## Computed density of states at the Fermi level and Fermi velocity of crystals of three elements

Using the unnamed code at the LDA level, we obtain the density of states at the Fermi level and Fermi velocity of 10 crystals of three elements, listed in the table. The column for the mean atomic mass follows from each formula and needs no calculation.

| crystal | DOS at the Fermi level (states/eV per atom) | mean Fermi velocity (×10⁵ m/s) | mean atomic mass (u) |
|---|---|---|---|
| TaSiGe (I4mm) | 0.27 | 7.9 | 94 |
| ScTiN2 (P4/mmm) | 0.28 | 6.8 | 30 |
| HfTiN2 (P4/mmm) | 0.38 | 7.8 | 64 |
| LiAuSb (half-Heusler) | 0.40 | 8.5 | 109 |
| TiInN2 (P4/mmm) | 0.42 | 4.5 | 48 |
| NiPtSi (half-Heusler) | 0.57 | 7.1 | 94 |
| Ta2GeC (P3m1) | 0.59 | 3.4 | 112 |
| VNiCu (Imm2) | 0.67 | 3.6 | 58 |
| Nb2GeC (P3m1) | 0.77 | 2.7 | 68 |
| ZnFeTe2 (R3m) | 1.42 | 1.7 | 94 |

The density of states at the Fermi level is highest for ZnFeTe2, at 1.42 states/eV per atom, and lowest for TaSiGe, at 0.27 states/eV per atom. Sorting by Fermi velocity, we find that the density of states at the Fermi level mostly falls as the Fermi velocity rises.

LiAuSb departs from this tendency. Its Fermi velocity is higher than that of ScTiN2 (8.5 ×10⁵ m/s against 6.8 ×10⁵ m/s), but its density of states at the Fermi level is higher (0.40 states/eV per atom against 0.28 states/eV per atom). The 3 crystals that contain nitrogen have a mean density of states at the Fermi level of 0.36 states/eV per atom, and the others have one of 0.67 states/eV per atom.